The table brings together 13 crystals of space group Pnma and their mean nearest-neighbour distance, formation energy and density, every figure the result of a calculation with MACE-MPA-0, run in MACE 0.3.16.

```json
[
  {"crystal": "AlSiP3", "mean nearest-neighbour distance (Å)": 2.271, "formation energy (eV/atom)": -0.27, "density (g/cm³)": 2.70},
  {"crystal": "MgSO4", "mean nearest-neighbour distance (Å)": 1.568, "formation energy (eV/atom)": -2.13, "density (g/cm³)": 2.84},
  {"crystal": "BeAl2O4", "mean nearest-neighbour distance (Å)": 1.704, "formation energy (eV/atom)": -3.11, "density (g/cm³)": 3.59},
  {"crystal": "SnSeO5", "mean nearest-neighbour distance (Å)": 1.746, "formation energy (eV/atom)": -1.02, "density (g/cm³)": 3.77},
  {"crystal": "MgTiO3", "mean nearest-neighbour distance (Å)": 1.989, "formation energy (eV/atom)": -3.03, "density (g/cm³)": 3.94},
  {"crystal": "SnS", "mean nearest-neighbour distance (Å)": 2.644, "formation energy (eV/atom)": -0.46, "density (g/cm³)": 4.79},
  {"crystal": "AgAsS", "mean nearest-neighbour distance (Å)": 2.355, "formation energy (eV/atom)": -0.09, "density (g/cm³)": 4.87},
  {"crystal": "Ba2Sn", "mean nearest-neighbour distance (Å)": 3.550, "formation energy (eV/atom)": -0.61, "density (g/cm³)": 5.01},
  {"crystal": "ScGaO3", "mean nearest-neighbour distance (Å)": 2.004, "formation energy (eV/atom)": -2.79, "density (g/cm³)": 5.22},
  {"crystal": "CoP", "mean nearest-neighbour distance (Å)": 2.198, "formation energy (eV/atom)": -0.60, "density (g/cm³)": 6.59},
  {"crystal": "SnPbO3", "mean nearest-neighbour distance (Å)": 2.196, "formation energy (eV/atom)": -1.54, "density (g/cm³)": 8.86},
  {"crystal": "ThSi", "mean nearest-neighbour distance (Å)": 2.810, "formation energy (eV/atom)": -0.71, "density (g/cm³)": 9.05},
  {"crystal": "HfCrC", "mean nearest-neighbour distance (Å)": 2.043, "formation energy (eV/atom)": -0.29, "density (g/cm³)": 10.29}
]
```

A higher formation energy tends to go with a larger mean nearest-neighbour distance in this table. One pair that breaks the pattern is AlSiP3 and Ba2Sn. Although AlSiP3 has a higher formation energy (−0.27 eV/atom, compared with −0.61 eV/atom for Ba2Sn), its mean nearest-neighbour distance is smaller (2.271 Å, compared with 3.550 Å). The same thing happens with HfCrC and ThSi, whose formation energies are −0.29 eV/atom and −0.71 eV/atom respectively. Despite the higher formation energy, HfCrC ends up with a mean nearest-neighbour distance of 2.043 Å, which is smaller than the 2.810 Å of ThSi. Ba2Sn has the largest mean nearest-neighbour distance in the table, 3.550 Å, and MgSO4 the smallest mean nearest-neighbour distance, 1.568 Å.